Formation energy, band gap on the k-point mesh and maximum atomic spin moment of crystals of space group C2/c, calculated values

For 17 crystals of space group C2/c, the formation energy, band gap on the k-point mesh and maximum atomic spin moment listed here were obtained from calculations with PBE+U, carried out in VASP 6.6.1. A gap below 0.1 eV counts as zero.

| crystal | formation energy (eV/atom) | gap on the k-point mesh (eV) | max. spin moment of an atom (μB) |
|---|---|---|---|
| Gd3B2O6F3 | −3.73 | 5.4 | 6.8 |
| MnB2O4 | −2.61 | 4.3 | 4.6 |
| CaCoF4 | −3.27 | 3.6 | 2.8 |
| NiSnF4 | −2.40 | 3.5 | 1.8 |
| Co2TeS2O8 | −1.49 | 3.1 | 2.7 |
| SrVF5 | −3.69 | 2.5 | 1.9 |
| Li3FeAs2O8 | −2.01 | 2.5 | 4.3 |
| Ba3VRhO6 | −2.57 | 1.8 | 1.9 |
| Mg2TiFe3O8 | −2.46 | 1.6 | 4.3 |
| Cs4Cr2O5 | −1.76 | 1.6 | 2.8 |
| LiTiMnO4 | −2.74 | 1.5 | 3.8 |
| Rb2Mn2NiO4 | −1.59 | 1.3 | 4.5 |
| TaCrAgO5 | −2.20 | 0.9 | 2.0 |
| MnCo2O5 | −1.43 | 0.8 | 3.0 |
| SrMn2Al2O7 | −2.73 | 0.8 | 3.9 |
| MnAsO2F2 | −2.20 | 0.7 | 3.9 |
| Eu2InPd2 | −0.68 | 0.0 | 6.8 |

Within this set of crystals, the band gap on the k-point mesh shows no evident dependence on the maximum atomic spin moment.